### Crystals of three elements: effective hole mass and mean nearest-neighbour distance

The table below lists the effective hole mass and mean nearest-neighbour distance of 8 crystals of three elements, all of which I calculated with optB88-vdW in CP2K.

| crystal | structure | hole mass (mₑ) | mean nearest-neighbour distance (Å) |
|---|---|---|---|
| Al3As2P | I-4m2 | 0.3 | 2.4389 |
| Au2GeS3 | Cc | 0.4 | 2.3111 |
| Mg5ZnO6 | P-6m2 | 2.3 | 2.0365 |
| HfSeS | P2/m | 0.3 | 2.5946 |
| Zn3CdTe4 | P3m1 | 0.2 | 2.7157 |
| Ge2Sb2Te5 | P-3m1 | 0.1 | 3.0456 |
| NaInSe2 | R-3m | 0.6 | 2.8734 |
| ZrNCl | R-3m | 0.9 | 2.3457 |

I find the largest mean nearest-neighbour distance for Ge2Sb2Te5 and the smallest for Mg5ZnO6, at 3.0456 Å and 2.0365 Å respectively. I see a general tendency for the effective hole mass to be smaller in crystals whose mean nearest-neighbour distance is larger. Compare NaInSe2 and Al3As2P. Although the mean nearest-neighbour distance of NaInSe2 (2.8734 Å) is larger than that of Al3As2P (2.4389 Å), the effective hole mass of NaInSe2 (0.6 mₑ) is larger than that of Al3As2P (0.3 mₑ).